The numbers in this table are calculated, not measured: volume per atom and density for 10 crystals of three elements, from SevenNet-l3i5 runs in SevenNet 0.13.0. For the mean atomic mass, the formula is all we need, so it isn't a result of the calculations.

| crystal | volume per atom (Å³) | density (g/cm³) | mean atomic mass (u) |
|---|---|---|---|
| Al2GaP3 (P3m1) | 20.772 | 2.89 | 36 |
| MgZn2S3 (I-4m2) | 21.158 | 3.29 | 42 |
| Li2FeTe2 (P-4m2) | 25.709 | 4.20 | 65 |
| In2Si2O7 (C2/m) | 12.415 | 4.84 | 36 |
| Zr3Al3C5 (P6_3/mmc) | 12.342 | 5.07 | 38 |
| ZrTi2O (Cmmm) | 15.019 | 5.61 | 51 |
| Zr3SnO8 (Pm-3m) | 11.400 | 6.32 | 43 |
| TaInSe2 (P-6m2) | 24.220 | 7.78 | 113 |
| ZnNiCu2 (P4/mmm) | 11.919 | 8.75 | 63 |
| InNiAu (P3m1) | 17.213 | 11.91 | 123 |

Density and mean atomic mass tend to go up together here: where the density is higher, the mean atomic mass is mostly higher as well. Compare Zr3SnO8 with Li2FeTe2: density is 6.32 g/cm³ and 4.20 g/cm³, mean atomic mass is 43 u and 65 u. So Zr3SnO8 has the higher density but the lower mean atomic mass. Li2FeTe2 ends up less dense than Zr3SnO8 even with heavier atoms. This is down to volume per atom, which is 25.709 Å³ for Li2FeTe2 and 11.400 Å³ for Zr3SnO8. InNiAu comes out with the highest density, 11.91 g/cm³. The lowest density belongs to Al2GaP3, at 2.89 g/cm³. Splitting the table: the 3 crystals that contain indium average 8.18 g/cm³ in density, the rest 5.16 g/cm³.